**Crystals that contain lead compared by band gaps**

For 12 crystals that contain lead, the table gives the band gaps as calculated with HSE06@PBE in GPAW 26.7.0. The calculations start from structures relaxed with PBEsol. We take the mean atomic mass from the formula, so it does not depend on the calculations.

| crystal | structure | mean atomic mass (u) | band gap (eV) |
|---|---|---|---|
| MgPbTeSe | R3m | 109.52 | 0.845 |
| ZnPbSeS | P3m1 | 95.90 | 1.292 |
| TlPbBr3 | cubic perovskite | 130.26 | 1.845 |
| HfPbSO2 | Pmm2 | 89.95 | 1.993 |
| CaPbS2 | R-3m | 77.85 | 2.352 |
| Cs2Pb2Br3Cl3 | Pmm2 | 102.63 | 2.358 |
| Ba3Nb4Pb3S16 | C2/m | 73.78 | 2.434 |
| Cs2Pb2BrCl5 | Cmmm | 93.74 | 2.551 |
| MgPbO2 | P4/nmm | 65.88 | 2.849 |
| LaNbPb2O6 | Fm-3m | 74.22 | 2.850 |
| CaLi2PbO4 | I-42m | 40.64 | 3.118 |
| SiPb6O8 | P6_3mc | 93.29 | 3.233 |

The band gap mostly decreases as the mean atomic mass increases: a higher mean atomic mass usually comes with a smaller band gap. Compared with Ba3Nb4Pb3S16, SiPb6O8 has a higher mean atomic mass (93.29 u against 73.78 u) but a larger band gap (3.233 eV against 2.434 eV), contrary to the trend.

With 3.233 eV, SiPb6O8 tops the table in band gap, and MgPbTeSe comes last with 0.845 eV. Averaged over the 5 crystals that contain oxygen, the band gap is 2.809 eV, compared with 1.954 eV for the rest.